Below are the mean nearest-neighbour distance, shear modulus, bulk modulus and density of 11 crystals that contain manganese, all calculated in UPET 0.3.1 at the PET-OMat-S level.

```
crystal      structure  mean nearest-neighbour distance (Å)  shear modulus (GPa)  bulk modulus (GPa)  density (g/cm³)
Na4MnNiCl8        P2/m                               2.5706                 12.3                27.3              2.6
MnSe          wurtzite                               2.5699                 16.6                46.9              4.3
LiMn2CuO4          P-1                               1.8480                 35.8               101.1              4.2
Li4Mn4As3P        P4mm                               2.4726                 36.9                65.5              4.8
VMnAs2           P-3m1                               2.5002                 56.6               103.1              6.7
Ba2MnTeO6        Fm-3m                               2.1881                 59.7               113.2              6.3
Mn6AlCuC2       P4/mmm                               2.0628                 75.9               130.6              6.6
TiMnPb2O6       P4/mmm                               2.1150                 83.6               152.8              8.3
MnFe2Ni5Pt4       Pmmm                               2.5856                 87.9               176.8             13.3
Mn2Co2N           Cmmm                               1.8994                 90.0               164.2              7.8
Mg3MnO4           C2/m                               2.1338                 96.8               144.4              3.9
```

In most pairs of crystals, the one with the higher shear modulus also has the higher bulk modulus. Compare Mg3MnO4 and MnFe2Ni5Pt4: the shear modulus is 96.8 GPa against 87.9 GPa, so higher for Mg3MnO4, but the bulk modulus of Mg3MnO4, 144.4 GPa, is lower than the 176.8 GPa of MnFe2Ni5Pt4. The shear modulus is highest for Mg3MnO4, at 96.8 GPa, and lowest for Na4MnNiCl8, at 12.3 GPa.